The table lists the maximum atomic spin moment and volume per atom of 9 crystals that contain cobalt, calculated with PBE+U in VASP. The mean atomic mass listed in the table is obtained from the formula and does not depend on the calculations.

| crystal | mean atomic mass (u) | max. spin moment of an atom (μB) | volume per atom (Å³) |
|---|---|---|---|
| Ba4In2Co2O9 (Fmmm) | 61.22 | 2.51 | 17.1 |
| Sr4In2Co2O9 (Fmmm) | 49.53 | 2.54 | 16.0 |
| Rb4Co2NiO6 (P-1) | 47.26 | 1.83 | 19.2 |
| Sr3CoNiO6 (R-3c) | 43.32 | 1.77 | 13.1 |
| VCoSnO4 (Imma) | 41.80 | 2.69 | 12.5 |
| Zn7Fe2CoO10 (P1) | 39.41 | 3.72 | 12.6 |
| RbVCoF6 (C2/c) | 34.37 | 2.79 | 16.3 |
| K4CoGe2O7 (P-1) | 33.76 | 2.67 | 19.0 |
| KFeCoF6 (P321) | 29.76 | 4.41 | 14.9 |

A higher mean atomic mass is, for most entries, accompanied by a smaller maximum atomic spin moment. This does not apply to every pair. Ba4In2Co2O9 has a higher mean atomic mass than Sr3CoNiO6 (61.22 u and 43.32 u) and nevertheless a larger maximum atomic spin moment (2.51 μB and 1.77 μB). The maximum atomic spin moment ranges from 1.77 μB for Sr3CoNiO6 to 4.41 μB for KFeCoF6.